Crystals that contain mercury and their transverse speed of sound, density and elastic constant C12

Here are 11 crystals that contain mercury, and for each one we've got the transverse speed of sound, density and elastic constant C12, computed with Stillinger-Weber using LAMMPS.

<table>
<tr><th>crystal</th><th>transverse speed of sound (km/s)</th><th>density (g/cm³)</th><th>C12 (GPa)</th></tr>
<tr><td>Hg4Te3Se (R3m)</td><td>1.368</td><td>8.138</td><td>35</td></tr>
<tr><td>Zn3Hg2Se3S2 (R3m)</td><td>2.051</td><td>6.303</td><td>50</td></tr>
<tr><td>Hg2TeS (P-4m2)</td><td>1.435</td><td>8.005</td><td>37</td></tr>
<tr><td>ZnHg2Te3 (P3m1)</td><td>1.477</td><td>7.399</td><td>37</td></tr>
<tr><td>Hg4Te3Se (P-4m2)</td><td>1.367</td><td>8.136</td><td>30</td></tr>
<tr><td>HgZnTe2 (P6_3mc)</td><td>1.562</td><td>7.006</td><td>39</td></tr>
<tr><td>Hg5SeS4 (I-4m2)</td><td>1.713</td><td>7.820</td><td>43</td></tr>
<tr><td>Cd3HgSe3S (R3m)</td><td>2.192</td><td>6.191</td><td>35</td></tr>
<tr><td>Zn2Cd2HgS5 (R3m)</td><td>2.592</td><td>5.236</td><td>53</td></tr>
<tr><td>HgTe (zinc blende)</td><td>1.336</td><td>8.086</td><td>35</td></tr>
<tr><td>Hg6Te2Se3S (P3m1)</td><td>1.430</td><td>8.156</td><td>39</td></tr>
</table>

- There's a general trend here: the higher the transverse speed of sound, the higher the elastic constant C12, more or less.
- One exception is Cd3HgSe3S against Hg6Te2Se3S: Cd3HgSe3S has the higher transverse speed of sound (2.192 km/s versus 1.430 km/s), but its elastic constant C12 is lower, 35 GPa versus 39 GPa.
- Take the 7 crystals that contain tellurium: mean elastic constant C12 36 GPa. The others: mean elastic constant C12 45 GPa.
- The highest elastic constant C12 in the table belongs to Zn2Cd2HgS5, at 53 GPa, and the lowest to Hg4Te3Se (P-4m2), at 30 GPa.